### On the densities of crystals of two elements

We calculated the densities of 9 crystals of two elements with PBE, using VASP 6.6.1, and the results are given below. The mean atomic mass needed no calculation beyond the formula.

| crystal | structure | density (g/cm³) | mean atomic mass (u) |
|---|---|---|---|
| HfW | Cmcm | 15.34 | 181.2 |
| HgSb | rock salt | 9.72 | 161.2 |
| CdPb2 | P6/mmm | 9.42 | 175.6 |
| Pd4B | P6/mmm | 8.39 | 87.3 |
| Gd6N | P-31m | 7.75 | 136.8 |
| BeTe | CsCl type | 6.07 | 68.3 |
| CrI | CsCl type | 5.51 | 89.4 |
| ScAl | CsCl type | 3.09 | 36.0 |
| Al3O2 | P4/mmm | 2.23 | 22.6 |

As a tendency, crystals with a higher mean atomic mass also showed a higher density. One exception was CdPb2: its mean atomic mass was higher than that of HgSb (175.6 u against 161.2 u), yet its density was lower (9.42 g/cm³ against 9.72 g/cm³). The atoms of CdPb2 were heavier, yet it was less dense than HgSb. The reason was the volume per atom, 30.96 Å³ for CdPb2 and 27.53 Å³ for HgSb.